Ran 13 films that contain potassium in VASP with PBE. The table lists the resulting band gap, electron affinity and mean nearest-neighbour distance.

```json
[
  {"crystal": "KTlI2(110)", "crystal structure": "P4/mmm", "film": "6.1 Å", "band gap (eV)": 2.77, "electron affinity (eV)": 2.552, "mean nearest-neighbour distance (Å)": 3.50},
  {"crystal": "K3P(0001)", "crystal structure": "P6_3/mmc", "film": "20.3 Å", "band gap (eV)": 0.24, "electron affinity (eV)": 1.873, "mean nearest-neighbour distance (Å)": 3.34},
  {"crystal": "K2BrCl(110)", "crystal structure": "P4/mmm", "film": "13.1 Å", "band gap (eV)": 4.58, "electron affinity (eV)": 1.524, "mean nearest-neighbour distance (Å)": 3.22},
  {"crystal": "CsKTe3(110)", "crystal structure": "Cmc2_1", "film": "6.9 Å", "band gap (eV)": 1.10, "electron affinity (eV)": 3.183, "mean nearest-neighbour distance (Å)": 3.15},
  {"crystal": "K5BrCl4(11-20)", "crystal structure": "R-3m", "film": "4.6 Å", "band gap (eV)": 4.24, "electron affinity (eV)": 1.574, "mean nearest-neighbour distance (Å)": 3.02},
  {"crystal": "K2NaCl3(110)", "crystal structure": "I4/mmm", "film": "6.2 Å", "band gap (eV)": 4.82, "electron affinity (eV)": 1.484, "mean nearest-neighbour distance (Å)": 2.90},
  {"crystal": "KNaCl2(11-20)", "crystal structure": "R-3m", "film": "6.4 Å", "band gap (eV)": 4.09, "electron affinity (eV)": 1.716, "mean nearest-neighbour distance (Å)": 2.86},
  {"crystal": "Cs2KScCl6(110)", "crystal structure": "Fm-3m", "film": "7.8 Å", "band gap (eV)": 4.07, "electron affinity (eV)": 2.380, "mean nearest-neighbour distance (Å)": 2.76},
  {"crystal": "KInS2(11-20)", "crystal structure": "R-3m", "film": "7.9 Å", "band gap (eV)": 2.40, "electron affinity (eV)": 2.845, "mean nearest-neighbour distance (Å)": 2.70},
  {"crystal": "KF(001)", "crystal structure": "rock salt", "film": "13.6 Å", "band gap (eV)": 5.16, "electron affinity (eV)": 0.806, "mean nearest-neighbour distance (Å)": 2.69},
  {"crystal": "K2Ge2CS(11-20)", "crystal structure": "P3m1", "film": "7.0 Å", "band gap (eV)": 0.39, "electron affinity (eV)": 1.283, "mean nearest-neighbour distance (Å)": 2.43},
  {"crystal": "KLaTi2O6(100)", "crystal structure": "I-42m", "film": "8.3 Å", "band gap (eV)": 2.24, "electron affinity (eV)": 3.691, "mean nearest-neighbour distance (Å)": 2.01},
  {"crystal": "KCaCO3F(11-20)", "crystal structure": "P-6m2", "film": "10.3 Å", "band gap (eV)": 3.96, "electron affinity (eV)": 1.735, "mean nearest-neighbour distance (Å)": 1.79}
]
```

- In this table, electron affinity does not track mean nearest-neighbour distance in any visible way.
- Largest value of mean nearest-neighbour distance is for KTlI2(110) (3.50 Å). Smallest is for KCaCO3F(11-20) (1.79 Å).
- Close in mean nearest-neighbour distance, not in electron affinity. KInS2(11-20): 2.70 Å and 2.845 eV. KF(001): 2.69 Å and 0.806 eV.